Below are 11 films that contain carbon with their work function and surface energy. Each value was computed in VASP 6.6.1 at the PBEsol level.

| crystal | crystal structure | film | work function (eV) | surface energy (J/m²) |
|---|---|---|---|---|
| TaNb3V2C6(100) | C2/m | 13.8 Å | 4.21 | 3.27 |
| TiTaVC3(110) | I4mm | 4.3 Å | 3.71 | 1.88 |
| SnC(11-20) | P3m1 | 7.1 Å | 4.28 | 0.95 |
| Ta2AlC(11-20) | R-3m | 7.7 Å | 3.81 | 2.79 |
| TiTaC(11-20) | P3m1 | 6.1 Å | 3.44 | 3.30 |
| Nb6C5(110) | C2/m | 9.0 Å | 3.36 | 3.05 |
| Hf2TiCN2(11-20) | P3m1 | 9.5 Å | 3.31 | 3.32 |
| MgBC(11-20) | P-6m2 | 4.3 Å | 3.54 | 1.78 |
| Ti4CN(100) | I-4m2 | 8.3 Å | 3.55 | 2.03 |
| Ti4Al2CN(10-10) | P-3m1 | 5.2 Å | 4.26 | 2.61 |
| Si3Ge2C(11-20) | P3m1 | 7.3 Å | 4.69 | 0.74 |

Top of the range in surface energy: Hf2TiCN2(11-20), 3.32 J/m². Bottom: Si3Ge2C(11-20), 0.74 J/m². In most cases, where the work function is larger, the surface energy is lower. Compare TaNb3V2C6(100) and MgBC(11-20). TaNb3V2C6(100) has the larger work function, 4.21 eV against 3.54 eV. Its surface energy, 3.27 J/m², is still higher than the 1.78 J/m² of MgBC(11-20). Work function: 4.28 eV for SnC(11-20), 4.26 eV for Ti4Al2CN(10-10). Surface energy: 0.95 J/m² and 2.61 J/m². Close in the first, clearly apart in the second.